Listed here are 11 crystals that contain calcium with their band gap and elastic constant C13, as calculated with PBEsol in VASP.

```
crystal             band gap (eV)  C13 (GPa)
CaNi2P2 (I4/mmm)            0.000         85
CaPb2P2 (P-3m1)             0.000         17
Ca2Sb (I4/mmm)              0.000         19
SrCaNb2O6 (P4/mmm)          0.000         91
CaGeBH (P3m1)               0.557         34
CaSnO2 (P4mm)               1.449         19
Rb2Ca2SbAs (P4mm)           1.470         14
Ca3Te2Se (P-6m2)            1.470         24
Ca2MgP2O8 (R-3m)            4.865         74
CaCO3 (R-3c)                4.999         60
CaF2 (rutile)               6.793         54
```

I find the highest elastic constant C13 for SrCaNb2O6 and the lowest for Rb2Ca2SbAs, at 91 GPa and 14 GPa respectively. Knowing the elastic constant C13 of a crystal in this table tells little about its band gap. Averaged over the 4 crystals that contain oxygen, the elastic constant C13 comes to 61 GPa, against 35 GPa for the rest.

The band gaps from PBEsol tend to be smaller than measured band gaps.